Films with (100) faces and their calculated ionisation energy, electron affinity and minimum direct gap

For 11 films with (100) faces, the ionisation energy, electron affinity and minimum direct gap given in the table were obtained from AM05 calculations performed with SIESTA 5.4.2. Structural relaxation preceded these calculations and was done with PBE.

```
crystal          crystal structure    film  ionisation energy (eV)  electron affinity (eV)  minimum direct gap (eV)
CdHg4Se5(100)                I-4m2   4.4 Å                    5.54                   3.978                    1.560
Pb5SeS4(100)                  Immm   4.3 Å                    4.72                   3.023                    1.866
MgZnO2(100)                   C2/m   6.4 Å                    4.96                   2.678                    2.370
LiBeAs(100)                 P4/nmm  11.3 Å                    4.13                   2.915                    1.758
ZrO2(100)                 I4_1/amd  10.1 Å                    6.35                   2.789                    3.826
CsVAs2Te7(100)                  C2   5.3 Å                    4.59                   4.314                    0.393
BaZrS3(100)                   Pnma  10.8 Å                    5.59                   4.698                    0.894
ZnSiO3(100)                   C2/m  11.8 Å                    6.23                   4.929                    1.310
In5AsN4(100)                  Imm2   3.7 Å                    5.08                   3.710                    1.649
Zn4HgTeSe4(100)               Imm2   4.2 Å                    5.53                   3.490                    2.037
Mg5TeSe3S(100)                Imm2   8.6 Å                    5.33                   3.143                    2.189
```

Of all entries, ZrO2(100) shows the largest minimum direct gap, 3.826 eV, and CsVAs2Te7(100) the smallest, 0.393 eV. The minimum direct gap tends to decrease as the electron affinity increases, so that crystals whose electron affinity is larger mostly show a smaller minimum direct gap. This trend does not hold for every pair, however. Of ZnSiO3(100) and CsVAs2Te7(100), ZnSiO3(100) has the larger electron affinity (4.929 eV against 4.314 eV), yet its minimum direct gap (1.310 eV) is larger than that of CsVAs2Te7(100) (0.393 eV). The 3 crystals that contain oxygen have a mean minimum direct gap of 2.502 eV, while the remaining ones average 1.543 eV.